We calculate electron affinity, band gap and ionisation energy for 6 films that contain selenium with LAK, using VASP, and list them below. All structures were relaxed with HSE06 before these calculations.

```
crystal           crystal structure    film  electron affinity (eV)  band gap (eV)  ionisation energy (eV)
ZnAlAsSe(11-20)                 R3m   8.0 Å                   3.462          2.458                   5.920
AlCdAsSe(11-20)                 R3m   8.2 Å                   3.608          2.240                   5.848
Ag2SiSe3(100)                Cmc2_1  12.0 Å                   3.815          1.815                   5.630
Pb7Se2S5(110)                  C2/m   8.2 Å                   3.376          1.556                   4.932
MgSn2Pb2Se5(100)               Imm2   8.3 Å                   3.202          1.310                   4.513
SnPb4TeSe4(010)                 R3m   8.7 Å                   3.369          1.188                   4.557
```

Sorting by electron affinity roughly sorts by ionisation energy too: the larger the electron affinity, the higher the ionisation energy, on the whole. Not every pair follows the rule. The electron affinity of Ag2SiSe3(100) is larger than that of ZnAlAsSe(11-20), 3.815 eV against 3.462 eV, yet its ionisation energy, 5.630 eV, is lower than that of ZnAlAsSe(11-20), 5.920 eV.

Crystals that contain lead (3 in the table) average 3.316 eV in electron affinity, against 3.628 eV for the others. At the top in electron affinity stands Ag2SiSe3(100) with 3.815 eV, at the bottom MgSn2Pb2Se5(100) with 3.202 eV.